For 13 crystals of space group I4mm that contain oxygen, the table gives the band gaps. These are calculated values, obtained with LDA in CP2K 2026.2. The crystal structures were relaxed beforehand with PBE, a different method from the one used for the values here. The mean atomic mass column is derived from the formula and is not a computed property.

\begin{tabular}{lrr}
\hline
crystal & mean atomic mass (u) & band gap (eV) \\
\hline
LaYMnO4 & 50 & 0.000 \\
Ca3VBiO7 & 41 & 0.000 \\
Ca3VPO7 & 26 & 0.000 \\
Ca3VSbO7 & 34 & 0.000 \\
LaYGeO4 & 52 & 0.245 \\
LaYZnO4 & 51 & 0.543 \\
LaYCdO4 & 58 & 0.628 \\
ZrTiPb2O6 & 65 & 2.204 \\
CaLaInO4 & 51 & 2.637 \\
LaYMgO4 & 45 & 2.663 \\
CaLaAlO4 & 39 & 2.887 \\
CaLaGaO4 & 45 & 3.285 \\
CaLaScO4 & 41 & 3.376 \\
\hline
\end{tabular}

Along the series CaLaAlO4 2.887 eV, CaLaGaO4 3.285 eV, CaLaInO4 2.637 eV, only one element changes, moving down a group of the periodic table, but the band gap neither rises nor falls all the way. If you sort the entries by band gap, the mean atomic mass does not follow any clear pattern. If you separate out the 3 crystals that contain vanadium, their mean band gap comes to 0.000 eV. The remaining crystals have a mean of 1.847 eV.

Expect measured band gaps to be somewhat larger, since LDA usually gives smaller ones. Not every crystal here has been made, and these calculations cannot tell which ones can be. Some exist only on paper.